**Computed volume per atom and formation energy for crystals that contain chlorine**

The table lists the volume per atom and formation energy of 13 crystals that contain chlorine, calculated with SevenNet-l3i5+D3(BJ) in SevenNet 0.13.0. Such calculations leave open whether all of these crystals can be made. Several are so far only on paper.

```
crystal      structure  volume per atom (Å³)  formation energy (eV/atom)
Cs2SnI4BrCl       I4mm                 40.42                       −1.35
ZrHfI4Cl4           P2                 34.08                       −1.57
YTaCl8              P2                 28.17                       −1.77
HfCl4             P2/c                 27.30                       −1.96
Rb3Cr2Cl9     P6_3/mmc                 26.64                       −1.69
Zn3Bi2S2Cl8       C2/m                 23.89                       −0.98
MgCdCl4           C2/m                 23.55                       −1.59
CuAgCl2           P3m1                 21.79                       −0.41
BaSr3Cl4F4        I4mm                 20.77                       −3.42
Li3AgCl4          R-3m                 17.28                       −1.59
ZrHfN2Cl2          R3m                 17.09                       −1.96
YClO            P4/nmm                 16.76                       −3.20
YBe2N2Cl         P-6m2                 11.60                       −1.09
```

Of all entries, CuAgCl2 has the highest formation energy, at −0.41 eV/atom, and BaSr3Cl4F4 the lowest formation energy, at −3.42 eV/atom. The table shows no clear relation between formation energy and volume per atom. ZrHfI4Cl4 and Li3AgCl4 have nearly the same formation energy, −1.57 eV/atom and −1.59 eV/atom, but their volume per atom differs clearly, 34.08 Å³ against 17.28 Å³.